Density of states near the Fermi level, maximum shift of a host atom and defect formation energy of point defects in crystals that contain copper

Each row is one of 8 point defects in crystals that contain copper. The columns give the density of states near the Fermi level, maximum shift of a host atom and defect formation energy. These are calculated values, obtained with PBEsol in Quantum ESPRESSO.

<table>
<tr><th>crystal</th><th>crystal structure</th><th>defect</th><th>DOS within 0.4 eV of the Fermi level (states/eV per atom)</th><th>max. shift of a host atom (Å)</th><th>defect formation energy (eV)</th></tr>
<tr><td>ZnCu2</td><td>I4/mmm</td><td>N interstitial, cell of 28 atoms</td><td>0.3</td><td>0.251</td><td>1.93</td></tr>
<tr><td>YAl8Cu4</td><td>I4/mmm</td><td>Y-on-Al antisite (14-fold site), cell of 26 atoms</td><td>0.3</td><td>0.175</td><td>0.87</td></tr>
<tr><td>AlCu</td><td>P4/mmm</td><td>Cu vacancy, +1.5% biaxial strain in the (001) plane, cell of 31 atoms</td><td>0.3</td><td>0.135</td><td>0.23</td></tr>
<tr><td>CaCuO2</td><td>P4/mmm</td><td>O vacancy, cell of 31 atoms</td><td>0.2</td><td>0.133</td><td>2.52</td></tr>
<tr><td>CaCuSb</td><td>P6_3/mmc</td><td>Ca vacancy, cell of 23 atoms</td><td>0.4</td><td>0.108</td><td>3.35</td></tr>
<tr><td>Ti2AlCu</td><td>Pmmm</td><td>Al-on-Cu antisite, cell of 32 atoms</td><td>0.9</td><td>0.071</td><td>−0.64</td></tr>
<tr><td>CoNiCu</td><td>I4mm</td><td>Ni vacancy, cell of 26 atoms</td><td>1.0</td><td>0.057</td><td>1.80</td></tr>
<tr><td>CuPt2W</td><td>P4/mmm</td><td>W-on-Cu antisite, cell of 32 atoms</td><td>0.5</td><td>0.038</td><td>1.28</td></tr>
</table>

Sorting by density of states near the Fermi level roughly reverses the order by maximum shift of a host atom. Crystals with a higher density of states near the Fermi level mostly have a smaller maximum shift of a host atom. One exception is the N interstitial in ZnCu2. It has a higher density of states near the Fermi level than the O vacancy in CaCuO2 (0.3 states/eV per atom against 0.2 states/eV per atom), but its maximum shift of a host atom is larger (0.251 Å against 0.133 Å). The N interstitial in ZnCu2 has the largest maximum shift of a host atom in the table, 0.251 Å. The W-on-Cu antisite in CuPt2W has the smallest maximum shift of a host atom, 0.038 Å. Defect energies refer to neutral defects. Any atom added or removed comes from or goes to its pure element.